# Computed formation energy, mean nearest-neighbour distance and density of crystals of space group Pmn2_1

We calculated the formation energy, mean nearest-neighbour distance and density of 17 crystals of space group Pmn2_1 with PBEsol in the unnamed code. The table reports the results.

| crystal | formation energy (eV/atom) | mean nearest-neighbour distance (Å) | density (g/cm³) |
|---|---|---|---|
| GePb2C | 0.96 | 2.3995 | 8.52 |
| CoAgSi2 | -0.05 | 2.3339 | 6.75 |
| GaInSb2 | -0.09 | 2.6865 | 5.64 |
| CoAg2GeSe4 | -0.09 | 2.3929 | 5.91 |
| Mn2PtRuAs2 | -0.15 | 2.4297 | 10.62 |
| Ga3In3Sb2As2P2 | -0.16 | 2.5041 | 5.30 |
| NbMnGa2 | -0.17 | 2.6173 | 8.21 |
| FeTeSe | -0.34 | 2.3945 | 8.02 |
| NbWC | -0.38 | 2.1221 | 12.38 |
| PtSnSb | -0.47 | 2.6539 | 10.43 |
| ZrNiSi2 | -0.73 | 2.4398 | 6.09 |
| Zn2SeS | -0.74 | 2.3473 | 4.84 |
| Zr2SiGe | -0.96 | 2.6302 | 6.61 |
| Ti2NiPtSi2 | -0.99 | 2.4228 | 8.19 |
| CsRbPb2Br6 | -1.41 | 3.0758 | 5.18 |
| TaWO4 | -2.28 | 1.9859 | 10.50 |
| TiCrO4 | -2.48 | 1.8795 | 4.24 |

The density and the mean nearest-neighbour distance show no clear relation in this table. Similar densities need not mean similar mean nearest-neighbour distances. For PtSnSb and TaWO4 the density is 10.43 g/cm³ and 10.50 g/cm³, while the mean nearest-neighbour distance is 2.6539 Å and 1.9859 Å.